For 14 crystals that contain tin I computed the density and mean nearest-neighbour distance with rigid-ion Morse. The calculations were carried out in LAMMPS, and the table summarizes the results. Unlike the other columns, the mean atomic mass is not a result of the calculations but is fixed by the formula.

| crystal | structure | density (g/cm³) | mean atomic mass (u) | mean nearest-neighbour distance (Å) |
|---|---|---|---|---|
| BaSnO3 | R-3c | 7.191 | 61 | 2.2335 |
| Ba7CaSn8O24 | Pm-3m | 6.973 | 58 | 2.2229 |
| ZnSnO3 | R3m | 6.686 | 46 | 2.0132 |
| Ge3SnO8 | C2/m | 6.429 | 39 | 1.8981 |
| SrSnO3 | R-3c | 6.310 | 51 | 2.1652 |
| Sr4ZrSn3O12 | P4/m | 6.056 | 49 | 2.1686 |
| BaSr3Zr2Sn2O12 | I4mm | 5.971 | 51 | 2.2191 |
| BaCa2Sn3O9 | P4/mmm | 5.971 | 48 | 2.1846 |
| TiSnO4 | Cmmm | 5.699 | 38 | 1.9713 |
| Zr2SiSnO8 | P-1 | 5.549 | 38 | 1.9301 |
| Ti3SnO8 | R-3 | 5.293 | 33 | 1.9818 |
| Ca2TiSnO6 | I4/m | 4.782 | 34 | 2.0558 |
| Mg2SnO4 | Imma | 4.718 | 33 | 2.0346 |
| Si2GeSnO8 | R3m | 2.520 | 31 | 1.6420 |

At 7.191 g/cm³, the density of BaSnO3 is the highest in the table. The lowest density, 2.520 g/cm³, belongs to Si2GeSnO8. On the whole, the mean atomic mass rises with the density: where the density is higher, the mean atomic mass is mostly higher too. The trend breaks down for ZnSnO3 relative to BaSr3Zr2Sn2O12. Its density is higher, at 6.686 g/cm³ against 5.971 g/cm³, but its mean atomic mass is lower, at 46 u against 51 u. Despite its heavier atoms, BaSr3Zr2Sn2O12 has the lower density, because its atoms take up more room than those of ZnSnO3 (14.073 Å³ against 11.528 Å³ per atom). A further exception is found for Ge3SnO8 and Sr4ZrSn3O12: Ge3SnO8 has the higher density (6.429 g/cm³ against 6.056 g/cm³), yet its mean atomic mass of 39 u is lower than the 49 u of Sr4ZrSn3O12. The volume per atom of Sr4ZrSn3O12 is 13.569 Å³, against 10.000 Å³ for Ge3SnO8. This difference is why Sr4ZrSn3O12 is the less dense crystal, even though its atoms are the heavier ones. The mean density is 6.527 g/cm³ among the 4 crystals that contain barium and 5.404 g/cm³ among those that do not.